Crystals of 5 elements: density, net spin moment per atom and volume per atom

Calculations with PBEsol, carried out in the unnamed code, yielded the density, net spin moment per atom and volume per atom of the 10 crystals of 5 elements shown in the table.

```
crystal               density (g/cm³)  net moment per atom (μB)  volume per atom (Å³)
TbYZr2Cu4Ru4 (P3m1)               9.4                      0.48                 16.07
HfMn3Fe3Si4Ge2 (P1)               7.9                      0.66                 12.47
KEuHfMoO6 (F-43m)                 7.3                      0.68                 12.84
KLaTaFeO6 (P4mm)                  6.9                      0.34                 12.24
HfTiNbVO8 (Pmmm)                  6.2                      0.14                 11.09
BaCaGaRuO6 (F-43m)                6.2                      0.29                 11.94
BaCaInRuO6 (F-43m)                6.2                      0.30                 13.17
SrCaZrRuO6 (I-4)                  5.6                      0.20                 12.44
BaSrVSbO6 (Pm)                    5.0                      0.07                 16.44
ZrTi2NbGe4O16 (I222)              4.9                      0.01                 11.62
```

- With 9.4 g/cm³, the density of TbYZr2Cu4Ru4 is the highest in the table. That of ZrTi2NbGe4O16, 4.9 g/cm³, is the lowest.
- In most cases, the net spin moment per atom is larger where the density is higher.
- The tendency is not followed by TbYZr2Cu4Ru4 and KEuHfMoO6. Although the density of TbYZr2Cu4Ru4 is higher (9.4 g/cm³ against 7.3 g/cm³), its net spin moment per atom is smaller than that of KEuHfMoO6 (0.48 μB against 0.68 μB).